The following table presents calculated values of the Debye temperature, shear modulus, minimum optical phonon frequency and longitudinal speed of sound for 18 crystals that contain oxygen. The calculations were performed in UPET with PET-MAD-S 1.6.

\begin{tabular}{lrrrrr}
\hline
crystal & structure & elastic Debye temperature (K) & shear modulus (GPa) & min. optical phonon at Γ (cm⁻¹) & longitudinal speed of sound (km/s) \\
\hline
NaLiV2O4 & P-3m1 & 801.8 & 116.85 & 98.60 & 8.35 \\
Na2TiCrO6 & P4/mmm & 778.5 & 101.11 & -460.39 & 9.09 \\
NbMoO4 & Pmn2\_1 & 569.0 & 90.57 & 102.30 & 7.48 \\
Al2WSnO8 & Cm & 519.2 & 71.42 & 52.33 & 6.87 \\
NaLiTa2O4 & P-3m1 & 513.7 & 106.56 & 56.00 & 5.56 \\
RuWO4 & P-42\_1m & 500.9 & 98.36 & 125.19 & 6.46 \\
BaMoO3 & cubic perovskite & 499.3 & 89.77 & 144.94 & 6.35 \\
Cd2SiGeO6 & R3 & 478.4 & 64.75 & 120.21 & 6.49 \\
Ir2RuWO8 & Cmm2 & 471.9 & 100.02 & 128.24 & 6.04 \\
ZrAg2WO6 & R-3 & 434.3 & 71.71 & 66.77 & 5.78 \\
HfCu2WO6 & R-3 & 430.8 & 72.17 & 87.43 & 5.96 \\
HfWO4 & P2\_1 & 427.2 & 87.71 & 114.24 & 5.42 \\
AlAgTe2O8 & P2/c & 408.7 & 47.42 & 74.07 & 5.48 \\
Si2As2O & Cmc2\_1 & 364.9 & 33.78 & 74.89 & 4.67 \\
Li3BiO4 & Pmn2\_1 & 359.0 & 31.15 & 70.72 & 4.59 \\
LuAgAs4O12 & P-1 & 317.5 & 27.51 & -141.36 & 3.94 \\
TiSnO3 & P2\_1/m & 301.6 & 24.45 & 53.85 & 3.72 \\
Cu2O & Pn-3m & 178.5 & 9.36 & 65.19 & 4.75 \\
\hline
\end{tabular}

As a general tendency, rather than a rule, the crystals with a higher Debye temperature are also those with a higher longitudinal speed of sound. The tendency does not hold for NaLiTa2O4 and Cd2SiGeO6. The Debye temperature is 513.7 K for NaLiTa2O4 and 478.4 K for Cd2SiGeO6, but the longitudinal speed of sound of NaLiTa2O4, 5.56 km/s, is lower than the 6.49 km/s of Cd2SiGeO6.

The mean Debye temperature is 698.0 K for the 3 crystals that contain sodium and 417.4 K for those that do not. The Debye temperature ranges from 178.5 K for Cu2O to 801.8 K for NaLiV2O4. Where a frequency in this table is listed as negative, it represents an imaginary mode. Such a mode implies that the structure cannot be stable in its present form.